Volume per atom and density of crystals that contain nickel

For 9 crystals that contain nickel, PBE calculations in VASP yield the volume per atom and density shown in the table. The mean atomic mass does not come from the calculations. It follows directly from the formula.

\begin{tabular}{lrrrr}
\hline
crystal & structure & volume per atom (Å³) & density (g/cm³) & mean atomic mass (u) \\
\hline
Ni2ReSn & Heusler & 14.191 & 12.354 & 105.6 \\
NiCu & C2/m & 11.363 & 8.932 & 61.1 \\
NiCu2 & Immm & 11.540 & 8.911 & 61.9 \\
CrNi3 & Pmmn & 10.958 & 8.641 & 57.0 \\
NiSb & P6\_3/mmc & 21.418 & 6.995 & 90.2 \\
Ni2SiAs & Pmn2\_1 & 13.289 & 6.885 & 55.1 \\
Ti2Ni2SiGe & P2\_1/m & 13.635 & 6.370 & 52.3 \\
CoNiSi2Ge2 & P4mm & 14.229 & 6.205 & 53.2 \\
Ti2CoNiSi2 & P2\_1/m & 13.124 & 5.684 & 44.9 \\
\hline
\end{tabular}

The density and the mean atomic mass mostly increase together across the table. One exception is NiCu compared with NiSb. Its density is higher (8.932 g/cm³ against 6.995 g/cm³), while its mean atomic mass is lower (61.1 u against 90.2 u). The larger volume per atom of NiSb explains why it is less dense than NiCu despite its heavier atoms. Each atom of NiSb occupies 21.418 Å³, compared with 11.363 Å³ in NiCu, and density is mean atomic mass divided by volume per atom. Averaged over the 4 crystals that contain silicon, the density is 6.286 g/cm³. The other crystals average 9.167 g/cm³. Similar densities, 6.995 g/cm³ for NiSb and 6.885 g/cm³ for Ni2SiAs, go with distinct mean atomic masses, 90.2 u and 55.1 u. Ni2ReSn has the highest density in the table, at 12.354 g/cm³, and Ti2CoNiSi2 the lowest, at 5.684 g/cm³.